We calculate mean nearest-neighbour distance, density and isotopically pure lattice thermal conductivity at 300 K for 7 crystals of three elements with PET-OMAD-S, running UPET 0.3.1, and list the results below. We take the mean atomic mass from the formula, not from the calculations.

```
crystal,structure,mean nearest-neighbour distance (Å),mean atomic mass (u),density (g/cm³),"lattice thermal conductivity at 300 K, single isotopes (W/(m K))"
RbScS2,R-3m,2.754,48.64,3.438,4.28
Sr6SnO8,Fm-3m,2.342,51.49,5.018,4.62
AlGa2As3,I-4m2,2.455,65.20,4.749,26.90
Al2InAs3,Imm2,2.482,65.59,4.444,17.83
K2PtS2,Immm,2.705,67.48,4.751,2.98
Zn2TeS,R3m,2.399,72.60,5.133,10.19
Cd2HgSe3,P3m1,2.638,110.39,6.464,1.54
```

The density spans from 3.438 g/cm³ for RbScS2 to 6.464 g/cm³ for Cd2HgSe3. We see a general tendency for a higher mean atomic mass to go with a higher density. Compare Al2InAs3 with Sr6SnO8: the mean atomic mass of Al2InAs3 is higher (65.59 u against 51.49 u), and still its density is lower, at 4.444 g/cm³ against 5.018 g/cm³. Al2InAs3 is the less dense of the two although its atoms are heavier. They take up more room, 24.5 Å³ per atom against 17.0 Å³ for Sr6SnO8, and since density is the mean atomic mass over the volume per atom, that accounts for it.